## Data brief: electron affinity and band gap of films that contain mercury

The table lists the electron affinity and band gap of 17 films that contain mercury, calculated with HSE06@PBE in GPAW 26.7.0. The crystal structures had been relaxed beforehand with PBEsol.

| crystal | crystal structure | film | electron affinity (eV) | band gap (eV) |
|---|---|---|---|---|
| Na4HgP2(11-20) | R-3m | 7.5 Å | 2.818 | 1.12 |
| K4HgP2(11-20) | R-3m | 11.2 Å | 1.844 | 1.22 |
| RbHgSe(001) | – | 7 Å, Rb at the surface | 1.647 | 1.53 |
| CsHgSe(001) | – | 7 Å, Cs at the surface | 1.148 | 1.59 |
| ZnHgSeS(11-20) | R3m | 8.1 Å | 4.225 | 2.11 |
| Zn5Cd3Hg2O10(11-20) | – | 8 Å, Hg at the surface | 5.018 | 2.30 |
| Mg2HgTe2Se(100) | Imm2 | 6.7 Å | 3.520 | 2.32 |
| Zn2HgSe3(100) | Imm2 | 6.1 Å | 3.833 | 2.34 |
| CdHgS2(11-20) | R3m | 4.1 Å | 3.832 | 2.49 |
| MgCd2HgSe4(010) | Cm | 4.3 Å | 3.628 | 2.70 |
| K2HgO2(100) | I4/mmm | 7.8 Å | 1.349 | 2.75 |
| ZnHgS2(11-20) | R3m | 4.0 Å | 3.691 | 2.88 |
| MgZn2HgS4(11-20) | P3m1 | 7.8 Å | 3.790 | 2.98 |
| Zn2CdHgS4(010) | Cm | 5.9 Å | 3.708 | 3.02 |
| Mg3HgTe3S(11-20) | P3m1 | 4.5 Å | 2.970 | 3.15 |
| Zn3HgS4(11-20) | P3m1 | 5.8 Å | 3.584 | 3.18 |
| Mg5Zn3Hg2O10(11-20) | – | 8 Å, Hg at the surface | 2.992 | 3.27 |

The largest band gap belongs to Mg5Zn3Hg2O10(11-20) and the smallest band gap to Na4HgP2(11-20). The data show no evident relation between the band gap and the electron affinity.